Lattice parameter a and density in crystals of space group I4mm that contain tin

Listed are 6 crystals of space group I4mm that contain tin with their lattice parameter a and density, as calculated with PBEsol in CP2K.

| crystal | a (Å) | density (g/cm³) |
|---|---|---|
| CdHgSn2PbS5 | 4.08 | 6.5 |
| SrPtSn3 | 4.89 | 7.9 |
| WSnO5 | 5.32 | 4.8 |
| TiSnPb2O6 | 5.70 | 8.5 |
| HfSnPb2O6 | 5.83 | 9.5 |
| WSnSe5 | 6.32 | 3.6 |

No consistent connection between lattice parameter a and density appears in the table. The largest lattice parameter a, 6.32 Å, belongs to WSnSe5, the smallest, 4.08 Å, to CdHgSn2PbS5.